The table lists the lattice parameter c and mean nearest-neighbour distance of 6 crystals of space group P4/mmm that contain phosphorus, calculated with LDA in Quantum ESPRESSO 7.5. No calculation is needed for the mean atomic mass, which is determined by the formula.

```
crystal    c (Å)  mean atomic mass (u)  mean nearest-neighbour distance (Å)
CaMg2PN    4.636                 26.73                                 2.29
HfTiPC     4.646                 67.34                                 2.32
Al2AsP     5.096                 39.96                                 2.55
Mg2GePBr3  5.332                 55.99                                 2.67
Mg2SnPBr3  5.491                 62.57                                 2.75
Mg2PbPBr3  5.636                 75.21                                 2.80
```

The largest mean nearest-neighbour distance here belongs to Mg2PbPBr3 (2.80 Å), and the smallest to CaMg2PN (2.29 Å). Sorted by mean nearest-neighbour distance, the crystals fall in exactly the same order as when sorted by lattice parameter c. For Mg2GePBr3 2.67 Å, Mg2SnPBr3 2.75 Å, Mg2PbPBr3 2.80 Å, which differ only in one element taken from successive rows of the same group, the mean nearest-neighbour distance rises each time.